Each row of the table belongs to one of 17 sulfur vacancies in crystals that contain sulfur and gives defect formation energy and outward shift of the neighbours, calculated with MACE-MPA-0 in MACE.

```
crystal      crystal structure                                                                 defect  defect formation energy (eV)  mean outward shift of neighbours (Å)
Zr2TeSeS2                    –                       S vacancy (site 1 of 2), sheet, cell of 35 atoms                         2.784                                   0.4
ZrHfSO3                   Pmm2                                            S vacancy, cell of 23 atoms                         3.346                                   0.2
Sn2TeS3                   Ima2                              S vacancy (site 1 of 2), cell of 23 atoms                         1.093                                   0.1
TlBiS2                    R-3m                                            S vacancy, cell of 27 atoms                         1.524                                   0.1
TaWMoS6                      –              S vacancy (next to 1 Ta and 2 W), sheet, cell of 26 atoms                         2.622                                   0.1
La2SO2                   P-3m1                                            S vacancy, cell of 29 atoms                         4.643                                   0.1
Pb5Se3S2                  C2/m                                            S vacancy, cell of 29 atoms                         1.867                                   0.0
SnPb3S4                 P4/mmm                    S vacancy (next to 5 Pb and 1 Sn), cell of 31 atoms                         1.875                                   0.0
Zn2SeS                   P-4m2     S vacancy, −1% biaxial strain in the (001) plane, cell of 31 atoms                         3.605                                  -0.1
Mg3Cd3Se2S4                 Cm                              S vacancy (site 4 of 4), cell of 35 atoms                         2.383                                  -0.1
Sn3Se2S                  P-3m1                                            S vacancy, cell of 23 atoms                         1.374                                  -0.1
ZnS                       Imm2  S vacancy, +0.75% biaxial strain in the (110) plane, cell of 31 atoms                         2.182                                  -0.2
Zn4SeS3                   P3m1                              S vacancy (site 2 of 3), cell of 31 atoms                         3.826                                  -0.2
Zn5SeS4                    R3m                              S vacancy (site 4 of 4), cell of 29 atoms                         3.810                                  -0.3
Cd5Se2S3                   R3m                              S vacancy (site 2 of 3), cell of 29 atoms                         2.671                                  -0.3
Zn2CdS3                  I-4m2                             S vacancy (next to 4 Zn), cell of 29 atoms                         3.811                                  -0.3
Li3PSe2S2              P-42_1m                                            S vacancy, cell of 31 atoms                         1.133                                  -0.4
```

No clear link between the defect formation energy and the outward shift of the neighbours can be seen here. Taking the 3 crystals that contain tin as one group, their mean defect formation energy is 1.447 eV, against 2.872 eV for the rest.

All defects here are neutral. Their energies refer to atoms exchanged with the pure elements.